Calculations with PBEsol in FLEUR supplied the band gaps shown below for 6 crystals of space group P-4m2 that contain selenium. The mean atomic mass is not a calculated result but follows directly from the formula.

```
crystal,mean atomic mass (u),band gap (eV)
CsKMgSe2,71,1.5
Zn2TeSe,84,0.9
HfSnSe4,102,0.0
ZnPbSe2,108,0.4
Cd2TeSe,108,0.4
Hg2TeSe,152,0.0
```

Descending a group in one element gives the series Zn2TeSe 0.9 eV, Cd2TeSe 0.4 eV, Hg2TeSe 0.0 eV, and the band gap falls at every step. The band gap and the mean atomic mass broadly move in opposite directions: where the former is larger, the latter is usually lower. Compared with HfSnSe4, ZnPbSe2 has the larger band gap (0.4 eV against 0.0 eV) and yet the higher mean atomic mass (108 u against 102 u).